Calculations with PBE in the unnamed plane-wave code were performed for 8 crystals that contain magnesium, and the resulting maximum zone-centre phonon frequency without LO shift, elastic constant C13, elastic constant C12 and shear modulus are collected in the table below.

```
crystal,structure,"max. phonon at Γ, no LO shift (cm⁻¹)",C13 (GPa),C12 (GPa),shear modulus (GPa)
Na4MgTe2Cl2,I4/mmm,283.7,16.0,21.83,13.08
Mg4SiSn3As8,P3m1,402.6,23.7,40.73,17.22
Mg2Cd2TeSe3,P3m1,297.4,28.4,33.76,14.26
MgSnPb4Te6,P-3m1,191.0,29.9,23.51,22.18
BaSr2MgGe2O8,P-3m1,793.5,40.4,55.89,51.18
MgAgP,P-62m,286.6,46.3,71.56,22.15
MgCdSn2O6,R3,588.5,72.7,119.40,55.75
Sr3MgNb2O9,P-3m1,815.2,78.9,83.13,77.57
```

A higher elastic constant C13 tends to go with a higher elastic constant C12 in this table. This does not hold for MgSnPb4Te6 and Mg4SiSn3As8. The elastic constant C13 of MgSnPb4Te6 is higher (29.9 GPa against 23.7 GPa), but its elastic constant C12 is lower (23.51 GPa against 40.73 GPa). The 3 crystals that contain oxygen have a mean elastic constant C12 of 86.14 GPa, the others one of 38.28 GPa.